Crystals with the cubic perovskite structure with their calculated band gaps

Listed are 9 crystals with the cubic perovskite structure and their band gaps. The calculations used PBEsol0 and were carried out in VASP 6.6.1. The crystal structures were relaxed beforehand with PBE. The mean atomic mass comes from the formula alone, not from the calculations.

```
crystal	band gap (eV)	mean atomic mass (u)
CsSnBr3	2.0	98
CsGeBr3	2.1	89
BaSnO3	2.6	61
SrSnO3	3.3	51
SnPbO3	3.3	75
KNbO3	3.4	36
SrTiO3	3.9	37
CaTiO3	4.0	27
KMnF3	4.5	30
```

There is a broad trend in the table. A higher mean atomic mass tends to go with a smaller band gap, though not in every case. SnPbO3 and BaSnO3 go against this. Although SnPbO3 has the higher mean atomic mass of the two (75 u and 61 u), its band gap of 3.3 eV is larger than the 2.6 eV of BaSnO3. KMnF3 has the largest band gap in the table, 4.5 eV. The smallest band gap belongs to CsSnBr3, at 2.0 eV.